Calculated Fermi velocity, net spin moment per atom and degree of spin polarisation near the Fermi level of crystals that contain manganese

The table lists the Fermi velocity, net spin moment per atom and degree of spin polarisation near the Fermi level of 7 crystals that contain manganese, calculated with LDA (VWN) in FLEUR. All structures were first relaxed with PBE, a method other than the one used here.

```
crystal   structure  mean Fermi velocity (×10⁵ m/s)  net moment per atom (μB)  degree of spin polarisation (%)
MnNi3    Cu3Au type                            2.04                       1.1                             11.6
MnCd2Rh     Heusler                            4.35                       0.9                             30.4
Mn2ZnAu      P4/mmm                            3.76                       1.8                             47.7
MnPd           R-3m                            4.55                       2.1                             51.7
Mn2FeCo       F-43m                            1.67                       1.7                             53.1
MnFePt2       I-4m2                            2.91                       0.1                             56.5
MnCo2Ge     Heusler                            4.79                       1.3                             89.1
```

We find no clear link between the net spin moment per atom and the Fermi velocity in this set. Of all crystals listed, MnPd has the largest net spin moment per atom (2.1 μB), while MnFePt2 has the smallest net spin moment per atom (0.1 μB).